### Crystals that contain silver: volume per atom, Young's modulus and transverse speed of sound

This entry lists 14 crystals that contain silver together with their volume per atom, Young's modulus and transverse speed of sound, which I obtained from PET-OMat-S calculations in UPET 0.3.1. The mean atomic mass is determined by the formula and is not a computed result.

| crystal | structure | mean atomic mass (u) | volume per atom (Å³) | Young's modulus (GPa) | transverse speed of sound (km/s) |
|---|---|---|---|---|---|
| Al2NiCu4Ag | Pm | 59.34 | 12.99 | 113.00 | 2.342 |
| NiCu2Ag | R-3m | 73.41 | 13.12 | 126.77 | 2.252 |
| Co2AgIr | P3m1 | 104.49 | 13.66 | 186.74 | 2.357 |
| NiAgP | Pnma | 65.85 | 14.07 | 43.97 | 1.401 |
| Ni3Ag4Mo | R3m | 87.94 | 14.87 | 98.66 | 1.909 |
| Al5Cu3Ag2 | C2/m | 54.13 | 15.50 | 103.07 | 2.595 |
| TiCuAg | P3m1 | 73.09 | 15.66 | 87.94 | 2.043 |
| Ag2B | Pnnm | 75.52 | 15.71 | 45.45 | 1.414 |
| Ti2AlAg | I4/mmm | 57.65 | 16.74 | 99.42 | 2.542 |
| LiAgSe | P2_1 | 64.59 | 19.23 | 21.73 | 1.181 |
| Cu3AgP4Se4 | Pm | 61.52 | 20.65 | 60.45 | 2.134 |
| Y2GaAg | P4/mmm | 88.85 | 23.55 | 64.08 | 1.960 |
| CuAgHgSiTe4 | I-4 | 113.81 | 30.54 | 43.44 | 1.625 |
| AlAgTe2 | I-42d | 97.51 | 31.47 | 43.08 | 1.774 |

The highest transverse speed of sound here belongs to Al5Cu3Ag2, at 2.595 km/s. At the other end is LiAgSe, with 1.181 km/s. On the whole, the transverse speed of sound is higher where the Young's modulus is higher.

An exception I find is NiCu2Ag, whose Young's modulus (126.77 GPa) is higher than that of Ti2AlAg (99.42 GPa) while its transverse speed of sound (2.252 km/s) is lower than that of Ti2AlAg (2.542 km/s). A similar Young's modulus does not mean a similar transverse speed of sound here: Ni3Ag4Mo has 98.66 GPa and 1.909 km/s, Ti2AlAg has 99.42 GPa and 2.542 km/s. I cannot tell from these calculations whether every one of these crystals can be made. Some are known only on paper.